The table lists 16 crystals that contain cobalt with their minimum optical phonon frequency, Young's modulus and elastic constant C12, calculated with PET-OMat-S in UPET.

```
crystal	structure	min. optical phonon at Γ (cm⁻¹)	Young's modulus (GPa)	C12 (GPa)
MnZnCo4S8	F-43m	134	106	72.16
Co3Pd2Pt2	I4/mmm	57	199	101.56
MgCoO2	P3m1	127	97	106.10
Hf3Co3SiGe2	P-62m	53	210	113.36
AlCoNi2	R-3m	104	193	119.28
FeCo3Ni3Ge	P4mm	140	203	120.84
Al4CoCu2Ir	P4mm	84	183	124.25
FeCo3Ni	R3m	75	200	124.26
Co2Cu	CdI2 type	104	203	125.86
CoW2Si3Ge3	I4mm	60	190	127.68
Fe4CoNi2	R-3m	129	131	129.48
CoNi2	CdI2 type	121	252	130.29
Co6Cu5Ru3	P3m1	27	213	133.62
Nb2Co3Ru	P6_3/mmc	55	229	137.73
CoNiRu	P3m1	116	283	143.33
Co3IrSi4	R3	121	252	156.40
```

Where the Young's modulus is higher, the elastic constant C12 is mostly higher too. Against the tendency, the elastic constant C12 of Hf3Co3SiGe2 is lower than that of Fe4CoNi2 (113.36 GPa against 129.48 GPa), although Hf3Co3SiGe2 has the higher Young's modulus (210 GPa against 131 GPa).

Co3IrSi4 has the highest elastic constant C12 (156.40 GPa) and MnZnCo4S8 the lowest elastic constant C12 (72.16 GPa). Averaged over the 3 crystals that contain ruthenium, the elastic constant C12 is 138.23 GPa. Over the remaining crystals it is 119.35 GPa.